Films that contain silver: calculated surface energy, density of states near the Fermi level, maximum atomic spin moment and mean nearest-neighbour distance

This table collects PBEsol results for the surface energy, density of states near the Fermi level, maximum atomic spin moment and mean nearest-neighbour distance of 10 films that contain silver. I performed the calculations with the unnamed plane-wave code.

```
crystal             crystal structure   film  surface energy (J/m²)  DOS within 0.2 eV of the Fermi level (states/eV per atom)  max. spin moment of an atom (μB)  mean nearest-neighbour distance (Å)
Ni2Ag3(100)                      C2/m  3.8 Å                   1.51                                                       1.25                              0.50                                2.562
CrAg2O2(10-10)                  P-3m1  5.0 Å                   1.13                                                       0.26                              2.15                                2.009
Al2CoAg(110)                   P4/mmm  6.0 Å                   1.67                                                       0.71                              0.39                                2.515
CoCu2Ag(11-20)                  P-6m2  7.8 Å                   1.51                                                       0.73                              1.78                                2.433
CoCuAg(11-20)                    P3m1  5.3 Å                   1.53                                                       0.81                              1.82                                2.410
CoCuAg2(010)                     C2/m  6.7 Å                   1.33                                                       0.83                              1.75                                2.489
TiAlAg2(110)                   P4/mmm  4.2 Å                   1.36                                                       0.83                              0.98                                2.660
CoAg(11-20)                   WC type  5.3 Å                   1.37                                                       1.06                              1.79                                2.403
Ba2CoAg2Se2O2(100)             I4/mmm  4.0 Å                   0.74                                                       0.36                              2.24                                2.344
Co2CuAg(010)                       Cm  5.2 Å                   1.87                                                       1.01                              1.81                                2.360
```

Across the table, the mean nearest-neighbour distance and the maximum atomic spin moment broadly move in opposite directions. Compare TiAlAg2(110) and Al2CoAg(110). The mean nearest-neighbour distance of TiAlAg2(110) is larger (2.660 Å against 2.515 Å), but its maximum atomic spin moment is larger (0.98 μB against 0.39 μB), contrary to the tendency. Al2CoAg(110) and CoCuAg2(010) have nearly the same mean nearest-neighbour distance (2.515 Å and 2.489 Å) but clearly different maximum atomic spin moments (0.39 μB and 1.75 μB). In terms of maximum atomic spin moment, Ba2CoAg2Se2O2(100) (2.24 μB) and Al2CoAg(110) (0.39 μB) mark the two ends of the set.